Calculations with PBE in GPAW gave electron affinity, net spin moment per atom and ionisation energy for 7 films that contain sulfur. The table collects the results.

| crystal | crystal structure | film | electron affinity (eV) | net moment per atom (μB) | ionisation energy (eV) |
|---|---|---|---|---|---|
| Mn2HgS3(100) | Imm2 | 8.1 Å | 4.536 | 1.66 | 4.61 |
| MnCdS2(11-20) | R3m | 8.2 Å | 4.274 | 1.25 | 4.83 |
| MgMnS2(010) | Cm | 7.3 Å | 4.462 | 1.25 | 5.05 |
| LiMnS2(11-20) | R-3m | 7.0 Å | 4.665 | 1.00 | 4.74 |
| CrAuS2(11-20) | R-3m | 7.1 Å | 4.878 | 0.75 | 5.22 |
| V4GaS8(001) | F-43m | 4.9 Å | 5.102 | 0.23 | 5.25 |
| GaMo4S8(001) | F-43m | 4.9 Å | 4.828 | 0.07 | 4.86 |

Where the electron affinity is larger, the net spin moment per atom is usually smaller. Compare Mn2HgS3(100) with MnCdS2(11-20). The electron affinity of Mn2HgS3(100) is larger: 4.536 eV against 4.274 eV. The net spin moment per atom of Mn2HgS3(100) is larger: 1.66 μB against 1.25 μB.